For 11 films that contain antimony, the mean nearest-neighbour distance and surface energy were calculated at the MACE-MPA-0 level using MACE. The results are collected in the following table.

| crystal | crystal structure | film | mean nearest-neighbour distance (Å) | surface energy (J/m²) |
|---|---|---|---|---|
| Ge2BiSbTe5(010) | Cm | 12.1 Å | 2.84 | 0.067 |
| In3SbTe2(100) | Immm | 4.3 Å | 2.91 | 0.183 |
| AgSbTeSe(11-20) | P3m1 | 6.4 Å | 2.69 | 0.194 |
| GaInSbN(11-20) | P3m1 | 3.9 Å | 2.12 | 0.247 |
| Ga3In2Sb5(100) | Imm2 | 6.7 Å | 2.69 | 0.403 |
| AlIn2Sb3(11-20) | P3m1 | 9.1 Å | 2.76 | 0.409 |
| AlGa2Sb2As(010) | Imm2 | 6.4 Å | 2.55 | 0.466 |
| Cu3SbSe4(100) | I-42m | 14.3 Å | 2.43 | 0.470 |
| AlNi2AuSb2(11-20) | R3m | 8.3 Å | 2.52 | 0.759 |
| Cr2SbAs(11-20) | P-6m2 | 5.7 Å | 2.57 | 1.087 |
| CaSb2O6(11-20) | P-31m | 8.0 Å | 2.02 | 1.276 |

The mean nearest-neighbour distance ranges from 2.02 Å for CaSb2O6(11-20) to 2.91 Å for In3SbTe2(100). Crystals with a larger mean nearest-neighbour distance tend to have a lower surface energy. The trend does not hold for every pair. Cr2SbAs(11-20) has the larger mean nearest-neighbour distance (2.57 Å against 2.12 Å), yet its surface energy is higher than that of GaInSbN(11-20) (1.087 J/m² against 0.247 J/m²). Compare AlGa2Sb2As(010) and Cr2SbAs(11-20). Their mean nearest-neighbour distances are close (2.55 Å and 2.57 Å), while their surface energies are not (0.466 J/m² and 1.087 J/m²).